The values in the table are the maximum shift of a host atom and outward shift of the neighbours of 15 point defects in crystals that contain cadmium, each calculated with SevenNet-l3i5 in SevenNet.

| crystal | crystal structure | defect | max. shift of a host atom (Å) | mean outward shift of neighbours (Å) |
|---|---|---|---|---|
| HfCdO3 | R32 | Hf-on-Cd antisite, cell of 30 atoms | 0.6 | -0.35 |
| CdS | wurtzite | S vacancy, cell of 35 atoms | 1.0 | -0.30 |
| ZnCd2Te3 | P3m1 | Cd vacancy (site 1 of 2), cell of 23 atoms | 0.3 | -0.28 |
| CdSnAs2 | R-3m | As-on-Sn antisite, cell of 28 atoms | 0.3 | -0.25 |
| Zn5CdO6 | R3 | O vacancy (site 2 of 4), cell of 23 atoms | 0.5 | -0.20 |
| Mg3Zn3CdHg5S12 | P31m | Hg vacancy (site 2 of 3), cell of 23 atoms | 0.3 | -0.16 |
| Zn3Cd3TeS5 | P3m1 | Zn-on-Cd antisite (site 3 of 3), cell of 36 atoms | 0.2 | -0.15 |
| ZnCdTe2 | R3m | Zn vacancy, cell of 27 atoms | 0.2 | -0.15 |
| Zn3Cd2Te2S3 | R3m | Te vacancy (site 2 of 2), cell of 29 atoms | 1.3 | -0.10 |
| LiZn3CdPt3 | P-4m2 | Zn vacancy (next to 4 Cd, 4 Pt and 4 Zn), cell of 31 atoms | 0.3 | -0.06 |
| Ti2CdPb | I4/mmm | Ti-on-Cd antisite, cell of 32 atoms | 0.1 | -0.05 |
| ZnCdSn2O6 | R3 | Sn-on-Zn antisite, cell of 40 atoms | 0.1 | 0.07 |
| Cd2SeS | P3m1 | Se-on-S antisite (site 1 of 2), cell of 32 atoms | 0.1 | 0.08 |
| CdFeO2 | R-3m | Cd-on-Fe antisite, cell of 28 atoms | 0.1 | 0.11 |
| MgZnCdO3 | P-3m1 | O vacancy (next to 6 Mg), cell of 47 atoms | 0.1 | 0.14 |

No crystal in the table exceeded the outward shift of the neighbours of the O vacancy in MgZnCdO3, which came to 0.14 Å, and none fell below the -0.35 Å of the Hf-on-Cd antisite in HfCdO3. The maximum shift of a host atom and the outward shift of the neighbours tended to move in opposite directions in this table. One exception was the Te vacancy in Zn3Cd2Te2S3 compared with the Cd vacancy in ZnCd2Te3. Its maximum shift of a host atom was larger, at 1.3 Å versus 0.3 Å, but its outward shift of the neighbours, at -0.10 Å, was larger than the -0.28 Å of the Cd vacancy in ZnCd2Te3.